Crystals that contain tungsten: formation energy, mean nearest-neighbour distance, density and density of states near the Fermi level

The formation energy, mean nearest-neighbour distance, density and density of states near the Fermi level below are computed values. We got them with PBEsol in VASP 6.6.1, for 8 crystals that contain tungsten.

```
crystal            formation energy (eV/atom)  mean nearest-neighbour distance (Å)  density (g/cm³)  DOS within 0.2 eV of the Fermi level (states/eV per atom)
Ta2WCN2 (Pm)                            -0.77                                2.073             14.5                                                       0.15
W3Mo4 (C2/m)                             0.00                                2.716             14.3                                                       0.57
VW (I4_1/amd)                           -0.06                                2.655             13.5                                                       0.91
Al2W3 (C2/m)                             0.01                                2.678             13.1                                                       0.40
Hf2Nb2WN5 (Immm)                        -1.28                                2.192             12.4                                                       0.40
CoW2Si3Ge3 (I4mm)                       -0.15                                2.510              9.9                                                       0.24
NbWS4 (Cmmm)                            -0.71                                2.380              5.9                                                       0.62
WMoO5 (I4mm)                            -1.92                                1.869              4.8                                                       0.39
```

Now compare the mean nearest-neighbour distance with the formation energy. A larger mean nearest-neighbour distance mostly comes with a higher formation energy. Here's an exception. The mean nearest-neighbour distance of W3Mo4, 2.716 Å, is larger than the 2.678 Å of Al2W3. Even so, the formation energy of W3Mo4 is lower: 0.00 eV/atom, where Al2W3 has 0.01 eV/atom. The mean nearest-neighbour distance runs from 1.869 Å for WMoO5 up to 2.716 Å for W3Mo4.

One thing to keep in mind. These calculations do not tell us whether every one of these crystals can be made. Some exist only on paper.